## Static permittivity and entropy at 298 K for crystals that contain selenium

Listed below are 6 crystals that contain selenium. For each, the static permittivity and entropy at 298 K were calculated with LDA, using VASP.

| crystal | structure | static relative permittivity | entropy at 298 K (J/(K·mol of atoms)) |
|---|---|---|---|
| BeSe | zinc blende | 7.6 | 21 |
| ZnBeSe2 | P-4m2 | 8.9 | 28 |
| CaSe | rock salt | 11.8 | 34 |
| SrSe | rock salt | 11.3 | 40 |
| BaSe | rock salt | 13.4 | 45 |
| ZnSe | wurtzite | 9.8 | 36 |

In most cases, the crystal with the higher entropy at 298 K also has the higher static permittivity. Some pairs break this pattern. SrSe and CaSe form an exception. The entropy at 298 K of SrSe is 40 J/(K·mol of atoms), against 34 J/(K·mol of atoms) for CaSe. The static permittivity of SrSe is 11.3, which is lower than the 11.8 of CaSe. Consider the series CaSe 34 J/(K·mol of atoms), SrSe 40 J/(K·mol of atoms), BaSe 45 J/(K·mol of atoms). One element moves down its group, and the entropy at 298 K rises at every step.